This table contains calculated elastic constant C12, longitudinal speed of sound and elastic constant C11 for 14 crystals that contain lithium. Method: LDA. Program: SIESTA 5.4.2.

```
crystal               C12 (GPa)  longitudinal speed of sound (km/s)  C11 (GPa)
Li3In (Fm-3m)              26.1                                 4.2         44
Li2CuSn (F-43m)            55.1                                 4.7         96
Li2AlPd (F-43m)            68.0                                 5.2         99
Li2InPb (Heusler)          35.4                                 3.1         56
LiIn3P2Te2 (P-4m2)         21.2                                 3.7         86
LiAgGeN2 (P-4m2)           87.5                                 5.7        215
LiBiO3 (R-3c)              84.3                                 5.2        207
LiCl (rock salt)           21.4                                 6.0         85
CaLi2 (cubic Laves)        12.7                                 4.9         27
Li2CuPb (F-43m)            49.2                                 3.7         80
Li2Se (antifluorite)       19.2                                 5.0         75
LiNbO3 (R3c)               65.3                                 6.9        220
LiInSe2 (P3m1)             34.1                                 3.4         64
LiCo2Si (Heusler)         129.4                                 7.6        356
```

The longitudinal speed of sound is highest for LiCo2Si (7.6 km/s) and lowest for Li2InPb (3.1 km/s). Crystals with a higher longitudinal speed of sound tend to have a higher elastic constant C11.

The tendency does not hold in every case. Compare CaLi2 and LiIn3P2Te2: the former has the higher longitudinal speed of sound (4.9 km/s against 3.7 km/s), but its elastic constant C11 is lower (27 GPa against 86 GPa). The comparison of LiCl with Li2AlPd is also not in line with the tendency: LiCl has the higher longitudinal speed of sound of the two (6.0 km/s for LiCl, 5.2 km/s for Li2AlPd), and nevertheless its elastic constant C11 is lower (85 GPa for LiCl, 99 GPa for Li2AlPd). Among the 4 crystals that contain indium, the longitudinal speed of sound averages 3.6 km/s. The other crystals average 5.5 km/s.